We calculated the densities of states near the Fermi level of 8 crystals that contain arsenic with r2SCAN, using the unnamed plane-wave code, and the results are collected in the following table. Prior to these calculations, the geometries were relaxed with rVV10. The mean atomic mass was obtained from the formula and not from the calculations.

| crystal | structure | mean atomic mass (u) | DOS within 0.2 eV of the Fermi level (states/eV per atom) |
|---|---|---|---|
| AlInAs2 | P-3m1 | 72.91 | 0.442 |
| VSnAs2Cl2 | P2/m | 65.07 | 0.522 |
| GaAlAs2 | P-3m1 | 61.64 | 0.410 |
| AlAs2P | P-3m1 | 51.95 | 0.219 |
| AlBAs2 | P-3m1 | 46.91 | 0.351 |
| AlBAs2 | C2/m | 46.91 | 0.071 |
| AlBAs2 | P3m1 | 46.91 | 0.278 |
| B2AsN | C2/m | 27.64 | 0.135 |

There is a tendency for the density of states near the Fermi level to increase along with the mean atomic mass: crystals with a higher mean atomic mass mostly have a higher density of states near the Fermi level. One departure from the trend involves AlAs2P and AlBAs2 (P-3m1): AlAs2P has the higher mean atomic mass of the two (51.95 u versus 46.91 u) but the lower density of states near the Fermi level (0.219 states/eV per atom versus 0.351 states/eV per atom).

Among the crystals considered, VSnAs2Cl2 has the highest density of states near the Fermi level (0.522 states/eV per atom) and AlBAs2 (C2/m) the lowest (0.071 states/eV per atom). The 4 crystals that contain boron have a mean density of states near the Fermi level of 0.209 states/eV per atom, compared with 0.398 states/eV per atom for the remainder.